Electron affinity, minimum direct gap and ionisation energy of films with (11-20) faces

The table lists 16 films with (11-20) faces. For each one it gives the electron affinity, minimum direct gap and ionisation energy. All values were calculated with PBE in VASP. The crystal structures were relaxed beforehand with another method, PBEsol.

```
crystal            crystal structure             film  electron affinity (eV)  minimum direct gap (eV)  ionisation energy (eV)
CdSe(11-20)                 wurtzite            8.6 Å                    4.17                    1.627                   5.800
AlInP2(11-20)                    R3m            6.0 Å                    4.84                    0.634                   5.463
InN(11-20)                  wurtzite           10.6 Å                    4.93                    0.444                   5.295
Cd2HgTe2Se(11-20)               P3m1            9.0 Å                    4.14                    1.083                   5.223
Al2GaAs3(11-20)                 P3m1           10.0 Å                    4.45                    1.053                   5.178
ZnSiP2(11-20)                   P3m1            7.5 Å                    4.65                    0.980                   5.158
Si2Ge(11-20)                    P3m1  3.9 Å, H-capped                    2.90                    2.138                   5.035
NiPtTe2(11-20)                   R3m            3.9 Å                    4.76                    0.232                   4.979
TlBiS2(11-20)                   R-3m            4.1 Å                    3.04                    2.067                   4.935
AlBN2(11-20)                    P3m1            7.1 Å                    2.53                    2.429                   4.931
AlInSbAs(11-20)                  R3m            6.5 Å                    4.68                    0.446                   4.906
B2PN(11-20)                     P3m1            8.6 Å                    3.90                    0.924                   4.679
Pb5Te2S3(11-20)                 R-3m            8.6 Å                    3.53                    1.179                   4.578
SnPbSeS(11-20)                   R3m            6.3 Å                    3.89                    0.660                   4.198
La2O3(11-20)                   P-3m1            5.9 Å                    1.32                    2.435                   3.664
Ca2IN(11-20)                    R-3m            3.8 Å                    1.96                    1.374                   3.331
```

Of all crystals in the table, CdSe(11-20) has the highest ionisation energy (5.800 eV). Ca2IN(11-20) has the lowest ionisation energy (3.331 eV). Compare the ionisation energy and electron affinity columns. Mostly, where the ionisation energy is higher, the electron affinity is larger too. Take CdSe(11-20) and NiPtTe2(11-20). The ionisation energy of CdSe(11-20) is higher (5.800 eV vs. 4.979 eV), but its electron affinity is smaller (4.17 eV vs. 4.76 eV). This goes against the trend. Compare TlBiS2(11-20) and AlInSbAs(11-20). The ionisation energy is nearly equal (4.935 eV and 4.906 eV). The electron affinity, however, is 3.04 eV and 4.68 eV.